Density, maximum atomic spin moment and formation energy of crystals that contain vanadium

I ran PBEsol calculations in the unnamed code for 13 crystals that contain vanadium. The table gives their density, maximum atomic spin moment and formation energy. Mean atomic mass needs no calculation here. The formula alone gives it.

| crystal | structure | density (g/cm³) | max. spin moment of an atom (μB) | formation energy (eV/atom) | mean atomic mass (u) |
|---|---|---|---|---|---|
| V2Mn2O7 | C2/m | 4.07 | 3.682 | -2.0881 | 29.43 |
| Na6VWO8 | P2 | 4.48 | 0.667 | -2.0211 | 31.29 |
| NbVO4 | I-4m2 | 4.82 | 1.330 | -2.5152 | 34.64 |
| NbVO4 | Cmmm | 5.35 | 1.183 | -2.5414 | 34.64 |
| VGaCu4O8 | I-4m2 | 5.47 | 0.425 | -1.1886 | 35.92 |
| VGaCu2Se4 | I-4 | 5.49 | 1.680 | -0.3673 | 70.46 |
| ZrVSe4 | Pc | 5.98 | 1.135 | -0.8554 | 76.34 |
| VSe | Cmcm | 6.46 | 1.955 | -0.5896 | 64.96 |
| VWO4 | P2_1/m | 7.49 | 0.995 | -2.1183 | 49.80 |
| SrVBi2 | I4/mmm | 7.98 | 2.512 | -0.2270 | 139.13 |
| VFeNi6 | Cmmm | 8.90 | 2.980 | -0.1551 | 57.37 |
| VRh | CsCl type | 9.43 | 1.209 | -0.1610 | 76.93 |
| Hf2VMo2N5 | R3m | 10.76 | 0.334 | -1.0687 | 66.99 |

Crystals with a higher formation energy mostly have a higher mean atomic mass as well. It is a tendency, not a strict rule. Against this, VFeNi6 has a higher formation energy than ZrVSe4 (-0.1551 eV/atom against -0.8554 eV/atom). Its mean atomic mass, 57.37 u, is lower than that of ZrVSe4, 76.34 u. The formation energy ranges from -2.5414 eV/atom for NbVO4 (Cmmm) to -0.1551 eV/atom for VFeNi6.